# Table of minimum optical phonon frequency, mean nearest-neighbour distance and density for crystals that contain sulfur

The values of minimum optical phonon frequency, mean nearest-neighbour distance and density in this table are calculated, not measured. They come from Stillinger-Weber runs in LAMMPS 22 Jul 2025 for 11 crystals that contain sulfur. The mean atomic mass is given for reference. It follows from the formula alone.

| crystal | structure | min. optical phonon at Γ (cm⁻¹) | mean nearest-neighbour distance (Å) | mean atomic mass (u) | density (g/cm³) |
|---|---|---|---|---|---|
| Hg6Te5S | P-4m2 | 26 | 2.7379 | 156.13 | 8.1 |
| ZnHg4Se3S2 | Imm2 | 44 | 2.5012 | 116.88 | 7.5 |
| Hg10TeSe8S | Cm | 34 | 2.6207 | 139.87 | 8.2 |
| Zn3HgTe2SeS | P3m1 | 37 | 2.5131 | 95.37 | 6.1 |
| ZnCd5SeS5 | P31m | 94 | 2.4683 | 72.23 | 4.9 |
| Zn3Hg3Te5S | P3m1 | 22 | 2.6340 | 122.33 | 7.0 |
| ZnHg3S4 | Amm2 | 54 | 2.4439 | 99.42 | 7.0 |
| Zn2SeS | Pmn2_1 | 78 | 2.3821 | 60.45 | 4.7 |
| Cd3Hg5S8 | P3m1 | 24 | 2.5311 | 99.79 | 6.6 |
| Cd4HgS5 | I-4m2 | 58 | 2.5278 | 81.05 | 5.4 |
| Zn4TeSe2S | Amm2 | 79 | 2.4362 | 72.39 | 5.1 |

The minimum optical phonon frequency is highest for ZnCd5SeS5, with 94 cm⁻¹. It is lowest for Zn3Hg3Te5S, with 22 cm⁻¹. Where the mean atomic mass is higher, the minimum optical phonon frequency is mostly lower. Compare Hg6Te5S with Zn3Hg3Te5S. The mean atomic mass of Hg6Te5S is higher, at 156.13 u versus 122.33 u. Its minimum optical phonon frequency, at 26 cm⁻¹ versus 22 cm⁻¹, is higher all the same. Likewise, Hg10TeSe8S has a higher mean atomic mass than Cd3Hg5S8, at 139.87 u compared with 99.79 u. Its minimum optical phonon frequency of 34 cm⁻¹ is nevertheless higher than the 24 cm⁻¹ of Cd3Hg5S8. The 8 crystals that contain mercury have a mean minimum optical phonon frequency of 37 cm⁻¹. The others have a mean of 84 cm⁻¹. ZnHg3S4 and Cd3Hg5S8 are close in mean atomic mass: 99.42 u and 99.79 u. In minimum optical phonon frequency they are far apart: 54 cm⁻¹ and 24 cm⁻¹.